For 9 crystals of three elements, the formation energy and lattice thermal conductivity at 300 K were calculated with PET-OMAD-S+D3(BJ), using UPET, and are given in the following table.

```
crystal   structure  formation energy (eV/atom)  lattice thermal conductivity at 300 K (W/(m K))
MgGeAs2       I-42d                       -0.19                                             5.67
MgZn5Te6       Pmm2                       -0.38                                             9.84
ScInN2     I4_1/amd                       -1.03                                            10.87
MgGeP2        I-42d                       -0.26                                            12.14
ZnBeSe2      Pmc2_1                       -0.67                                            19.14
MgGeN2        I-42d                       -0.77                                            61.52
Al2InN3        P3m1                       -0.95                                            84.48
ScAl2N3        P3m1                       -1.54                                           105.25
Al2GaN3        P3m1                       -1.25                                           141.98
```

A higher lattice thermal conductivity at 300 K goes, as a rule, with a lower formation energy. The tendency does not hold for ZnBeSe2 and ScInN2. With a lattice thermal conductivity at 300 K of 19.14 W/(m K), ZnBeSe2 exceeds ScInN2 (10.87 W/(m K)), but the formation energy of ZnBeSe2, -0.67 eV/atom, is higher than that of ScInN2, -1.03 eV/atom.

A mean lattice thermal conductivity at 300 K of 110.57 W/(m K) is found for the 3 crystals that contain aluminium, and one of 19.86 W/(m K) for the rest. Descending the group in the series MgGeN2 61.52 W/(m K), MgGeP2 12.14 W/(m K), MgGeAs2 5.67 W/(m K), the lattice thermal conductivity at 300 K drops from each member to the next.